## Table of substitution energy and maximum gap near the Fermi level for point defects in crystals that contain copper

What follows is a table of substitution energy and maximum gap near the Fermi level for 7 point defects in crystals that contain copper, computed with the unnamed plane-wave code at the PBEsol level.

```
crystal	crystal structure	defect	substitution energy (eV)	max. gap near the Fermi level (eV)
CuBSe2	I-42d	S-doped, cell of 32 atoms	-0.5	1.3
Ga3InCu4O8	P2/m	Si-doped, cell of 32 atoms	-0.4	0.5
LaYCuAuO4	P-6m2	Mn-doped, cell of 48 atoms	0.2	0.4
ScInCu2O4	P-3m1	Sn-doped, −1% biaxial strain in the (0001) plane, cell of 32 atoms	0.7	0.3
Cd3Cu2Sn3O8	C2	Ag-doped, cell of 32 atoms	1.3	0.2
CdCu2GeS4	Pmn2_1	As-doped, cell of 32 atoms	1.5	0.3
BaCuSi2P3	P2_1/m	Pb-doped, cell of 28 atoms	1.8	0.2
```

As a rule, though not without exceptions, the crystals whose substitution energy is higher are those whose maximum gap near the Fermi level is smaller. An example that runs the other way is As-doped CdCu2GeS4, whose substitution energy of 1.5 eV is higher than the 1.3 eV of Ag-doped Cd3Cu2Sn3O8, while its maximum gap near the Fermi level, 0.3 eV, is larger than the 0.2 eV found for Ag-doped Cd3Cu2Sn3O8. Defect energies in this data set are for neutral defects, with atoms exchanged with the pure elements.